The following table gathers calculated mean nearest-neighbour distance, formation energy and density for 7 crystals of space group I-4m2 that contain nitrogen. The calculations were performed in CP2K 2026.2 at the PBE+D3 level. The mean atomic mass requires no calculation, being determined by the composition.

```
crystal    mean atomic mass (u)  mean nearest-neighbour distance (Å)  formation energy (eV/atom)  density (g/cm³)
Al2GaP2N                     33                                 2.16                      -0.636            3.359
Al2InP2N                     41                                 2.21                      -0.498            3.796
Al2SbP2N                     42                                 2.21                      -0.262            3.778
Zn4SbBr2N                    70                                 2.39                      -0.065            5.825
Mg4SbBr2N                    49                                 2.48                      -0.713            3.792
Cd4SbBr2N                    93                                 2.61                      -0.074            6.364
Ca4SbBr2N                    57                                 2.72                      -1.424            3.547
```

The extremes of mean nearest-neighbour distance are found in Ca4SbBr2N (2.72 Å) and Al2GaP2N (2.16 Å). Taken as a whole, the table shows the mean nearest-neighbour distance increasing with the mean atomic mass, albeit not in every case. Compare Zn4SbBr2N with Mg4SbBr2N: the mean atomic mass is higher for Zn4SbBr2N (70 u, against 49 u), whereas the mean nearest-neighbour distance is smaller (2.39 Å, against 2.48 Å).